**Values of formation energy, band gap and lattice parameter a in crystals of space group P-6m2 that contain chlorine**

The formation energy, band gap and lattice parameter a in this table rest on calculations with LDA in GPAW 26.7.0 and cover 6 crystals of space group P-6m2 that contain chlorine. The calculations do not produce the mean atomic mass. The formula alone determines it. The band gaps from LDA usually fall below the measured ones.

```
crystal     formation energy (eV/atom)  band gap (eV)  mean atomic mass (u)  a (Å)
TaMoSb2Cl2                      -0.457           0.00                    99  3.147
TaAsCl                          -0.587           0.00                    97  3.055
Rb3ICl2                         -1.967           3.23                    76  4.502
TaMoP2Cl2                       -0.597           0.00                    68  3.060
ZrTiCl2F2                       -2.095           0.00                    41  4.149
Mg2PCl                          -1.036           1.07                    29  4.430
```

The lattice parameter a and the band gap mostly rise together: a larger lattice parameter a usually comes with a larger band gap. At 4.502 Å, the lattice parameter a of Rb3ICl2 is the largest in the table. The smallest lattice parameter a belongs to TaAsCl, with 3.055 Å.